### Crystals of space group Pm-3, calculated Poisson's ratio and lattice parameter a

The table lists Poisson's ratio and lattice parameter a for 11 crystals of space group Pm-3, calculated with PBEsol in the unnamed plane-wave code.

```json
[
  {"crystal": "V6GeSn", "Poisson's ratio": 0.382, "a (Å)": 4.805},
  {"crystal": "TaW7", "Poisson's ratio": 0.318, "a (Å)": 5.058},
  {"crystal": "IrMo7", "Poisson's ratio": 0.309, "a (Å)": 4.965},
  {"crystal": "PtRhMo6", "Poisson's ratio": 0.343, "a (Å)": 4.942},
  {"crystal": "PtIrMo6", "Poisson's ratio": 0.349, "a (Å)": 4.949},
  {"crystal": "Nb6BiSb", "Poisson's ratio": 0.306, "a (Å)": 5.274},
  {"crystal": "Nb6AlIr", "Poisson's ratio": 0.298, "a (Å)": 5.123},
  {"crystal": "CuPtMo6", "Poisson's ratio": 0.320, "a (Å)": 4.911},
  {"crystal": "V6SnSb", "Poisson's ratio": 0.336, "a (Å)": 4.886},
  {"crystal": "V6SiSn", "Poisson's ratio": 0.346, "a (Å)": 4.779},
  {"crystal": "Ta6AlNi", "Poisson's ratio": 0.309, "a (Å)": 5.093}
]
```

On the whole, Poisson's ratio runs against lattice parameter a: the larger the lattice parameter a, the lower the Poisson's ratio, with exceptions. PtIrMo6 and V6SnSb go against this: PtIrMo6 has the larger lattice parameter a (4.949 Å against 4.886 Å) but the higher Poisson's ratio (0.349 against 0.336). The 3 crystals that contain vanadium have a mean Poisson's ratio of 0.355, the rest 0.319. Poisson's ratio is highest for V6GeSn (0.382) and lowest for Nb6AlIr (0.298).